We calculated volume per atom and band gap for 11 crystals that contain lithium. The method was PW91 and the program was SIESTA. The results are collected in the table below. The mean atomic mass follows from the formula alone. No calculation of the crystal is needed for it.

| crystal | volume per atom (Å³) | band gap (eV) | mean atomic mass (u) |
|---|---|---|---|
| LiTi (P4/nmm) | 18.31 | 0.00 | 27 |
| Li2Al (Cmcm) | 16.62 | 0.00 | 14 |
| LiNbS2 (P6_3/mmc) | 16.16 | 0.71 | 41 |
| Sr3LiTaO6 (R-3c) | 14.39 | 3.81 | 50 |
| Li2MgSb (P6_3/mmc) | 22.85 | 0.00 | 40 |
| Li4H3IO3 (P2_1/m) | 13.91 | 4.42 | 19 |
| Li4H3BrO3 (P2_1/m) | 12.48 | 4.63 | 14 |
| LiTaO3 (R3c) | 10.86 | 3.65 | 47 |
| NaLiTaNbO6 (R3) | 12.36 | 4.08 | 40 |
| LiZr (P4/nmm) | 21.57 | 0.00 | 49 |
| Li5Sn2 (R-3m) | 18.29 | 0.00 | 39 |

On the whole, a larger volume per atom goes with a smaller band gap in this table. A few crystals may not follow this. Li4H3IO3 and LiTaO3 go against this tendency. Li4H3IO3 has the larger volume per atom of the two (13.91 Å³ and 10.86 Å³), but its band gap of 4.42 eV is larger than that of LiTaO3, which is 3.65 eV. Averaged over the 5 crystals that contain oxygen, the volume per atom is 12.80 Å³. Averaged over all other crystals, it is 18.97 Å³. For the volume per atom, the two ends of the range are Li2MgSb and LiTaO3. Li2MgSb sits at the top with 22.85 Å³, and LiTaO3 sits at the bottom with 10.86 Å³.

With PW91, calculated band gaps tend to come out smaller than the measured values.